Calculations with LDA in VASP provided the maximum atomic spin moment, work function and density of states near the Fermi level of the 6 films with (10-10) faces listed here. Structural relaxation was done separately, with PBE, before these calculations.

| crystal | crystal structure | film | max. spin moment of an atom (μB) | work function (eV) | DOS within 0.2 eV of the Fermi level (states/eV per atom) |
|---|---|---|---|---|---|
| Ni(10-10) | hcp | 17.2 Å | 0.7 | 5.32 | 2.06 |
| Fe4Ni3Ru2(10-10) | – | 10 Å, Ru at the surface | 2.5 | 5.12 | 1.56 |
| FeBC(10-10) | P6_3mc | 4.7 Å | 2.3 | 5.10 | 0.59 |
| MnFeTe2(10-10) | P-3m1 | 14.4 Å | 3.5 | 4.88 | 0.84 |
| Fe2Ni(10-10) | – | 10 Å, Fe at the surface | 2.8 | 4.55 | 1.25 |
| Mn2Fe4Ni3(10-10) | – | 10 Å, Mn at the surface | 3.5 | 4.22 | 1.36 |

As a tendency, the work function is smaller for the crystals with a larger maximum atomic spin moment. Fe4Ni3Ru2(10-10) does not follow this tendency: its maximum atomic spin moment is larger than that of FeBC(10-10) (2.5 μB compared with 2.3 μB), yet its work function is larger (5.12 eV compared with 5.10 eV).